Below are the band gap, ionisation energy and electron affinity of 7 films that contain oxygen, all calculated with HSE12 in VASP 6.6.1. These calculations start from structures that had already been relaxed with HSE06.

| crystal | crystal structure | film | band gap (eV) | ionisation energy (eV) | electron affinity (eV) |
|---|---|---|---|---|---|
| SnO2(101) | rutile | 5.3 Å | 2.9 | 8.761 | 5.888 |
| Li3AlGa2O6(010) | Cm | 4.6 Å | 4.4 | 7.526 | 3.105 |
| SrO2(100) | Cmcm | 10.3 Å | 4.4 | 5.359 | 0.990 |
| TaNO(110) | P2_1/c | 3.5 Å | 3.2 | 6.580 | 3.393 |
| Mn2As2O7(110) | C2/m | 5.2 Å | 4.3 | 7.970 | 3.667 |
| HfO2(110) | P2_1/c | 3.6 Å | 5.9 | 7.876 | 1.959 |
| GaHO2(010) | Pnma | 5.9 Å | 5.3 | 8.833 | 3.535 |

Crystals with a larger electron affinity mostly have a higher ionisation energy as well, though not in every case. Against this, TaNO(110) has a larger electron affinity than HfO2(110) (3.393 eV against 1.959 eV), while its ionisation energy is lower: 6.580 eV against 7.876 eV. In terms of ionisation energy, the range runs from 5.359 eV for SrO2(100) up to 8.833 eV for GaHO2(010).